Listed below are the outward shift of the neighbours and maximum shift of a host atom of 11 germanium vacancies. The numbers come from calculations with Tersoff as the method and LAMMPS as the code.

```
crystal  crystal structure                                                                                defect  mean outward shift of neighbours (Å)  max. shift of a host atom (Å)
SiGe7                  R3m                                            Ge vacancy (site 3 of 7), cell of 31 atoms                                  0.08                           0.11
Ge                P6_3/mmc                                                          Ge vacancy, cell of 35 atoms                                  0.11                           0.11
SiGe11                P3m1                                           Ge vacancy (site 6 of 11), cell of 47 atoms                                  0.15                           0.16
Si5Ge3                Amm2                                            Ge vacancy (site 1 of 2), cell of 31 atoms                                  0.16                           0.18
SiGe3                 C2/m                                  Ge vacancy (next to 2 Ge and 2 Si), cell of 31 atoms                                  0.16                           0.21
SiGe                  P2_1                                            Ge vacancy (site 5 of 8), cell of 31 atoms                                  0.12                           0.23
Si3Ge5                Pmm2  Ge vacancy (site 2 of 4), +0.75% biaxial strain in the (100) plane, cell of 31 atoms                                 −0.14                           0.56
Si9Ge                I-4m2                                                          Ge vacancy, cell of 49 atoms                                 −0.47                           0.58
Si3Ge               Pmn2_1                                                          Ge vacancy, cell of 31 atoms                                 −0.13                           0.59
Si4Ge                   C2                                                          Ge vacancy, cell of 29 atoms                                 −0.13                           0.61
Si3Ge7                 R3m                                            Ge vacancy (site 1 of 7), cell of 29 atoms                                 −0.63                           2.52
```

The maximum shift of a host atom and the outward shift of the neighbours move mostly in opposite directions: a larger maximum shift of a host atom usually goes with a smaller outward shift of the neighbours. The Ge vacancy in SiGe3 and the Ge vacancy in SiGe7 go against this tendency: the Ge vacancy in SiGe3 has the larger maximum shift of a host atom (0.21 Å against 0.11 Å), yet its outward shift of the neighbours is larger, 0.16 Å against 0.08 Å. The tendency is broken by the Ge vacancy in Si5Ge3 and the Ge vacancy in Ge as well. Here the larger maximum shift of a host atom belongs to the Ge vacancy in Si5Ge3, 0.18 Å as opposed to 0.11 Å, whereas the outward shift of the neighbours is larger for the Ge vacancy in Si5Ge3 (0.16 Å) than for the Ge vacancy in Ge (0.11 Å). The Ge vacancy in Si9Ge and the Ge vacancy in Si3Ge have nearly the same maximum shift of a host atom, 0.58 Å and 0.59 Å, but clearly different outward shift of the neighbours: −0.47 Å against −0.13 Å.